## Change in volume per atom, distance to the site's neighbours and substitution energy of point defects in crystals that contain germanium, computed values

All change in volume per atom, distance to the site's neighbours and substitution energy values for the 11 point defects in crystals that contain germanium below were calculated in UPET at the PET-OMat-S level.

| crystal | crystal structure | defect | change in volume (%) | mean distance to neighbours (Å) | substitution energy (eV) |
|---|---|---|---|---|---|
| Ge3N4 | P6_3/m | Si-doped, cell of 28 atoms | −1.5 | 1.761 | −2.39 |
| MgGeN2 | P3m1 | Si-doped, cell of 36 atoms | −1.2 | 1.667 | −1.84 |
| Cu2GeSe2S | Imm2 | Ga-doped, cell of 30 atoms | −0.4 | 2.419 | −0.91 |
| Si3GeC2 | Pm | P-doped, cell of 24 atoms | −1.0 | 2.252 | −0.84 |
| Si2Ge3Sn | P3m1 | As-doped, cell of 24 atoms | 0.3 | 2.594 | −0.11 |
| Si3GeSn | R3m | Al-doped, cell of 30 atoms | 0.7 | 2.495 | 0.13 |
| Si3Ge5 | P3m1 | Ga-doped, cell of 72 atoms | 0.1 | 2.430 | 0.23 |
| Si3GeSn2N8 | Pm | In-doped, cell of 28 atoms | −0.1 | 2.073 | 1.09 |
| SiGe | Pnma | N-doped, cell of 32 atoms | −4.0 | 2.070 | 1.18 |
| SiGe7 | P-43m | C-doped, cell of 64 atoms | −2.0 | 2.116 | 2.23 |
| GeSn2N4 | Pm | C-doped, cell of 28 atoms | −1.6 | 2.106 | 2.69 |

In general, a larger change in volume per atom goes along with a larger distance to the site's neighbours in this set. The tendency does not hold for every pair. Si-doped MgGeN2 has the larger change in volume per atom (−1.2 % against −2.0 % for C-doped SiGe7), yet its distance to the site's neighbours of 1.667 Å is smaller than that of C-doped SiGe7, at 2.116 Å.

Defect energies are for neutral defects, with the atoms added or removed exchanged with the pure elements.